For 11 films with (001) faces, the surface energy, work function, density of states near the Fermi level and maximum atomic spin moment were calculated with PBEsol using VASP 6.6.1. The results are given in the table below.

\begin{tabular}{lrrrrrr}
\hline
crystal & crystal structure & film & surface energy (J/m²) & work function (eV) & DOS within 0.2 eV of the Fermi level (states/eV per atom) & max. spin moment of an atom (μB) \\
\hline
Fe(001) & bcc & 8.4 Å & 3.054 & 4.046 & 1.4 & 2.90 \\
Co3Ni2Pt(001) & I4\_1/amd & 10.5 Å & 2.837 & 4.811 & 1.3 & 1.92 \\
FeCo2(001) & I4/mmm & 5.3 Å & 3.000 & 4.729 & 1.3 & 2.39 \\
NiAu(001) & C2/m & 17.1 Å & 1.560 & 5.290 & 1.2 & 0.52 \\
FeNi2(001) & P2/m & 6.0 Å & 2.459 & 5.092 & 1.0 & 2.82 \\
Fe3Co2(001) & I4/mmm & 14.1 Å & 2.936 & 4.046 & 0.9 & 2.91 \\
Ni2Cu3(001) & C2/m & 10.6 Å & 2.571 & 4.808 & 0.9 & 0.23 \\
Al3Fe2(001) & I4/mmm & 21.4 Å & 1.261 & 3.273 & 0.9 & 0.07 \\
LaMnSi2(001) & Cmcm & 8.0 Å & 1.571 & 3.678 & 0.6 & 2.80 \\
GaMo4S8(001) & F-43m & 14.5 Å & 0.528 & 5.018 & 0.5 & 0.06 \\
GdP(001) & rock salt & 8.5 Å & 0.835 & 3.861 & 0.1 & 6.80 \\
\hline
\end{tabular}

When the crystals were compared pairwise, the one with the higher density of states near the Fermi level usually also had the higher surface energy. The trend was broken by NiAu(001) and Fe3Co2(001): although the density of states near the Fermi level was higher for NiAu(001) (1.2 states/eV per atom) than for Fe3Co2(001) (0.9 states/eV per atom), the surface energy of NiAu(001) was lower, at 1.560 J/m² against 2.936 J/m².

The surface energy ranged from 0.528 J/m² for GaMo4S8(001) to 3.054 J/m² for Fe(001). For the 3 crystals that contain cobalt, the surface energy averaged 2.924 J/m². The other crystals averaged 1.730 J/m².